# Computed change in volume per atom and distance to the site's neighbours for point defects in crystals that contain platinum

The table that follows reports the change in volume per atom and distance to the site's neighbours of 7 point defects in crystals that contain platinum, each calculated with EAM in LAMMPS 22 Jul 2025.

\begin{tabular}{lrrrr}
\hline
crystal & crystal structure & defect & change in volume (\%) & mean distance to neighbours (Å) \\
\hline
FeNiPt & P3m1 & 25\% Cu & -3.0 & 2.5630 \\
Co4PdPt3 & Cmmm & 16.7\% Ni & -1.8 & 2.5953 \\
TiPt8 & I4/mmm & 12.5\% Ni & -3.5 & 2.7173 \\
Fe3Pt & Cu3Au type & 12.5\% Pb & 4.6 & 2.7339 \\
Pt & hcp & Pd-doped, cell of 36 atoms & -0.1 & 2.7873 \\
AuPt3 & Cmmm & 4.17\% Ag & 0.1 & 2.8250 \\
TiPt3 & Cmmm & 25\% Zr, −0.5\% biaxial strain in the (110) plane & 3.4 & 2.8519 \\
\hline
\end{tabular}

Among these crystals, Fe3Pt with 12.5% Pb has the largest change in volume per atom at 4.6 %, while TiPt8 with 12.5% Ni has the smallest at -3.5 %. There is a broad tendency for the distance to the site's neighbours to be larger in crystals whose change in volume per atom is larger. The trend does not hold for Fe3Pt with 12.5% Pb and AuPt3 with 4.17% Ag. Although the change in volume per atom of Fe3Pt with 12.5% Pb, 4.6 %, is larger than that of AuPt3 with 4.17% Ag, 0.1 %, its distance to the site's neighbours is smaller, at 2.7339 Å against 2.8250 Å.